Summary of computed mean nearest-neighbour distance and minimum direct gap for crystals that contain aluminium

Calculations with LAK, carried out in VASP 6.6.1, gave the mean nearest-neighbour distance and minimum direct gap of 13 crystals that contain aluminium shown in the table. Unlike the other columns, the mean atomic mass was derived from the chemical formula rather than from the calculations.

```
crystal       structure  mean nearest-neighbour distance (Å)  minimum direct gap (eV)  mean atomic mass (u)
Sr2AlSbO6         Fm-3m                                2.099                     3.26                    42
Al3AsPN            Imm2                                2.197                     1.07                    33
NbAlO4            I-4m2                                1.933                     2.16                    31
AlGaIn2Sb3As       Amm2                                2.678                     0.19                    96
AlGa5P6            P3m1                                2.385                     2.46                    47
Al3BN4            P-43m                                1.748                     4.39                    18
AlGa3As2P2         Amm2                                2.421                     1.93                    56
AlBN2              P3m1                                1.648                     5.93                    16
Al5BAs6            P3m1                                2.383                     0.67                    50
La2ScAlO6        P4/mmm                                2.092                     3.50                    45
LuYAl2O6         P4/mmm                                1.994                     4.28                    41
AlIn3Sb4             Pm                                2.807                     0.27                   107
Sc2AlN3            C2/m                                2.159                     1.58                    26
```

On the whole, the minimum direct gap and the mean nearest-neighbour distance moved in opposite directions: crystals whose minimum direct gap was larger mostly had a smaller mean nearest-neighbour distance. The trend was broken by AlGa5P6 and Sc2AlN3: although the minimum direct gap was larger for AlGa5P6 (2.46 eV) than for Sc2AlN3 (1.58 eV), the mean nearest-neighbour distance of AlGa5P6 was larger, at 2.385 Å against 2.159 Å. A mean minimum direct gap of 0.96 eV was found for the 4 crystals that contain arsenic, against 3.09 eV for the others.